Calculated effective hole mass, band gap and effective electron mass for crystals that contain antimony

The table below covers 10 crystals that contain antimony and gives the effective hole mass, band gap and effective electron mass of each. mBJ calculations in VASP supply every value. A prior relaxation with PBEsol provides the crystal structures for these calculations.

| crystal | hole mass (mₑ) | band gap (eV) | electron mass (mₑ) |
|---|---|---|---|
| In4SbAs2P (Pmm2) | 0.1 | 0.40 | 0.049 |
| AlGaInSb3 (P3m1) | 0.1 | 0.51 | 0.064 |
| In3SbP2 (I-4m2) | 0.2 | 0.72 | 0.077 |
| Al3GaSb4 (P3m1) | 0.2 | 1.05 | 0.120 |
| Al5GaSb5As (Pm) | 0.2 | 1.07 | 0.139 |
| B2SbAs (R3m) | 0.2 | 1.13 | 0.321 |
| Al3SbAsP (P3m1) | 0.3 | 1.13 | 0.382 |
| SnSb2O6 (P-31m) | 0.6 | 1.77 | 0.411 |
| TaSbO5 (Amm2) | 2.6 | 2.47 | 0.541 |
| TaSbO5 (Cmcm) | 3.0 | 3.50 | 0.476 |

A larger band gap generally goes with a larger effective electron mass in this table. TaSbO5 (Cmcm) breaks the pattern relative to TaSbO5 (Amm2). Its band gap is larger (3.50 eV against 2.47 eV), while its effective electron mass is smaller (0.476 mₑ against 0.541 mₑ). For the 3 crystals that contain oxygen, the band gap averages 2.58 eV, compared with 0.86 eV for the rest.

These calculations do not show whether all of these crystals can be made, and some exist only on paper.